### Films with (010) faces that contain germanium and their ionisation energy, band gap and electron affinity

The following table contains calculated ionisation energy, band gap and electron affinity for 8 films with (010) faces that contain germanium. All calculations used LDA and were run in GPAW 26.7.0. All calculations used structures that had been relaxed beforehand with PBE.

```
crystal	crystal structure	film	ionisation energy (eV)	band gap (eV)	electron affinity (eV)
SiGe(010)	Amm2	9.9 Å, H-capped	4.6	0.9	3.7
Ge2Sn2Te3Se(010)	Cm	10.8 Å	5.0	0.6	4.4
GeSnSb2Te5(010)	Cm	12.4 Å	4.7	0.5	4.1
GeSnO4(010)	Pmn2_1	9.3 Å	8.3	1.4	7.0
Ge2N2O(010)	Cmc2_1	11.7 Å	6.9	1.7	5.3
Si2GeN4(010)	P2_1/m	7.5 Å	6.1	0.9	5.2
Ge3TeSeS(010)	Cm	6.0 Å	5.3	0.9	4.3
Si4GeC(010)	Cm	3.6 Å	5.3	0.8	4.4
```

The values of band gap span the interval between 0.5 eV, for GeSnSb2Te5(010), and 1.7 eV, for Ge2N2O(010). There is a broad tendency for the band gap to increase with the ionisation energy: entries with a higher ionisation energy mostly show a larger band gap. Ge2Sn2Te3Se(010) and SiGe(010) provide a counterexample. The ionisation energy of Ge2Sn2Te3Se(010) is higher (5.0 eV against 4.6 eV), but the band gap of Ge2Sn2Te3Se(010) is smaller (0.6 eV against 0.9 eV). Taking the 3 entries that contain tellurium separately, we obtain a mean band gap of 0.7 eV, against 1.1 eV for the rest of the table.